Below: band gap and mean nearest-neighbour distance for 14 films that contain nitrogen, as calculated with r2SCAN in VASP 6.6.1.

\begin{tabular}{lrrrr}
\hline
crystal & crystal structure & film & band gap (eV) & mean nearest-neighbour distance (Å) \\
\hline
ScAl2InN4(11-20) & P3m1 & 5.0 Å & 1.314 & 1.89 \\
TaNO(001) & C2/m & 19.2 Å & 2.079 & 1.94 \\
Al2GaN3(11-20) & P-3m1 & 7.3 Å & 0.531 & 1.96 \\
Al2Ga3N5(110) & – & 8 Å, Al at the surface & 0.287 & 1.99 \\
Ta3CN2(010) & Amm2 & 4.5 Å & 0.000 & 2.00 \\
Ga2AsN(11-20) & R3m & 5.4 Å & 0.612 & 2.04 \\
InN(11-20) & wurtzite & 3.6 Å & 1.273 & 2.06 \\
TaN(10-10) & P-62m & 12.0 Å & 0.000 & 2.08 \\
ScIn2N3(100) & Cmc2\_1 & 10.7 Å & 1.510 & 2.10 \\
TiNbN2(001) & I4\_1/amd & 4.3 Å & 0.000 & 2.13 \\
Zr2N(001) & rutile & 6.6 Å & 0.000 & 2.14 \\
Au4IN(100) & I-4m2 & 10.8 Å & 0.000 & 2.19 \\
ZrHfN2(010) & Pmmn & 9.0 Å & 0.000 & 2.21 \\
Zr2AsN(110) & P4/mmm & 10.1 Å & 0.000 & 2.30 \\
\hline
\end{tabular}

Of the crystals in the table, Zr2AsN(110) had the largest mean nearest-neighbour distance (2.30 Å) and ScAl2InN4(11-20) the smallest mean nearest-neighbour distance (1.89 Å). Crystals with a larger mean nearest-neighbour distance mostly had a smaller band gap. One case ran the other way: ScIn2N3(100), with the larger mean nearest-neighbour distance (2.10 Å against 1.99 Å for Al2Ga3N5(110)), had a band gap of 1.510 eV, larger than the 0.287 eV of Al2Ga3N5(110).